Crystals that contain tin: density and minimum optical phonon frequency

Each row of the table is one of 8 crystals that contain tin, and the columns give its density and minimum optical phonon frequency. The numbers were calculated in UPET with PET-OMAD-S.

| crystal | structure | density (g/cm³) | min. optical phonon at Γ (cm⁻¹) |
|---|---|---|---|
| CaRu4Sn6 | I-42m | 8.40 | 74.5 |
| SnPbTe2 | P4/nmm | 7.48 | 15.3 |
| Ge2SnN4 | Imma | 6.88 | 106.2 |
| SnC | R-3m | 6.63 | 36.3 |
| Si3GeSn2 | P3m1 | 4.44 | 39.9 |
| Si4Ge5Sn | R3m | 4.38 | 33.5 |
| SnO2 | C222_1 | 3.74 | -88.3 |
| Si3Sn3P8 | Pm | 3.58 | -157.2 |

The highest density here is that of CaRu4Sn6, 8.40 g/cm³, and the lowest is that of Si3Sn3P8, 3.58 g/cm³. As a rule, the density is higher where the minimum optical phonon frequency is higher. This is a tendency, not a strict law. Si3GeSn2 and SnPbTe2 are an example where the tendency fails: the minimum optical phonon frequency of Si3GeSn2 is higher (39.9 cm⁻¹ against 15.3 cm⁻¹), and still its density, 4.44 g/cm³, is lower than the 7.48 g/cm³ found for SnPbTe2. On average, the density is 4.13 g/cm³ for the 3 crystals that contain silicon, and 6.63 g/cm³ for the rest. The phonon frequencies below follow the usual convention: a negative number denotes an imaginary frequency. Any structure with one is not stable in the form shown.